Density of states near the Fermi level and maximum atomic spin moment for a set of films that contain nickel

For 12 films that contain nickel, we calculated the density of states near the Fermi level and maximum atomic spin moment with WC, using FLEUR, and collect the results in the following table. The geometries entering these calculations come from a prior relaxation with PBEsol.

| crystal | crystal structure | film | DOS within 0.2 eV of the Fermi level (states/eV per atom) | max. spin moment of an atom (μB) |
|---|---|---|---|---|
| Fe3Ni(010) | Cmmm | 7.8 Å | 1.005 | 2.8 |
| FeNi(110) | P4/mmm | 14.0 Å | 0.810 | 2.9 |
| Co3Ni2(001) | C2/m | 11.6 Å | 1.182 | 1.8 |
| FeCo2Ni(110) | P4/mmm | 6.9 Å | 1.198 | 2.9 |
| Fe2NiPt(110) | Pmmm | 6.4 Å | 0.851 | 2.8 |
| Ni2Pt(110) | – | 7 Å, Pt at the surface | 1.768 | 0.7 |
| NiCu4Ru2(001) | – | 8 Å, Ru at the surface | 1.339 | 0.5 |
| Fe5Ni2(100) | C2/m | 12.2 Å | 1.130 | 2.6 |
| MnNi2Sb(110) | Heusler | 6.3 Å | 0.715 | 3.7 |
| Ni2Au5Pd3(001) | – | 12 Å, Ni at the surface | 1.120 | 0.7 |
| GaNi3(111) | Cu3Au type | 4.1 Å | 1.242 | 0.4 |
| Fe2NiCu3(010) | – | 11 Å, Fe at the surface | 0.826 | 2.8 |

The maximum atomic spin moment ranges from 0.4 μB for GaNi3(111) to 3.7 μB for MnNi2Sb(110). Looking down the table, one sees that the density of states near the Fermi level mostly runs opposite to the maximum atomic spin moment: crystals with a larger maximum atomic spin moment usually have a lower density of states near the Fermi level. A comparison of FeCo2Ni(110) with Ni2Au5Pd3(001) runs against this tendency: FeCo2Ni(110) has a larger maximum atomic spin moment (2.9 μB against 0.7 μB), and yet its density of states near the Fermi level, 1.198 states/eV per atom, is higher than the 1.120 states/eV per atom of Ni2Au5Pd3(001). The comparison of Ni2Pt(110) with GaNi3(111) gives a further counterexample. The maximum atomic spin moment is larger for Ni2Pt(110) (0.7 μB) than for GaNi3(111) (0.4 μB), while the density of states near the Fermi level is higher for Ni2Pt(110) (1.768 states/eV per atom) than for GaNi3(111) (1.242 states/eV per atom). The 6 crystals that contain iron have a mean maximum atomic spin moment of 2.8 μB, compared with 1.3 μB for the remaining crystals.